Effective hole mass, formation energy and band gap of crystals of three elements

We tabulate the effective hole mass, formation energy and band gap for 9 crystals of three elements. Every entry was calculated. The method is PBE, and the program is VASP 6.6.1.

| crystal | hole mass (mₑ) | formation energy (eV/atom) | band gap (eV) |
|---|---|---|---|
| HfSiO4 (P-42_1m) | 2.2 | -2.93 | 3.15 |
| Ag2IBr (C2/m) | 0.5 | -0.33 | 0.78 |
| Al4GaAs5 (Imm2) | 0.2 | -0.46 | 1.36 |
| In3ICl2 (P-6m2) | 0.3 | -0.72 | 1.18 |
| TiSnS4 (I-4m2) | 1.2 | -0.63 | 0.47 |
| GaIn2P3 (Cc) | 0.2 | -0.28 | 0.78 |
| GaAlSb2 (Pmc2_1) | 0.1 | -0.14 | 0.35 |
| ScInN2 (Cm) | 0.7 | -0.77 | 1.45 |
| TiSiO4 (Fmmm) | 1.5 | -2.90 | 3.36 |

The largest band gap belongs to TiSiO4, with 3.36 eV. The smallest belongs to GaAlSb2, with 0.35 eV. The band gap mostly falls as the formation energy grows. A few crystals may break this pattern. Ag2IBr and TiSnS4 go against this tendency. Ag2IBr has the higher formation energy, -0.33 eV/atom against -0.63 eV/atom. Yet its band gap is larger, 0.78 eV against 0.47 eV.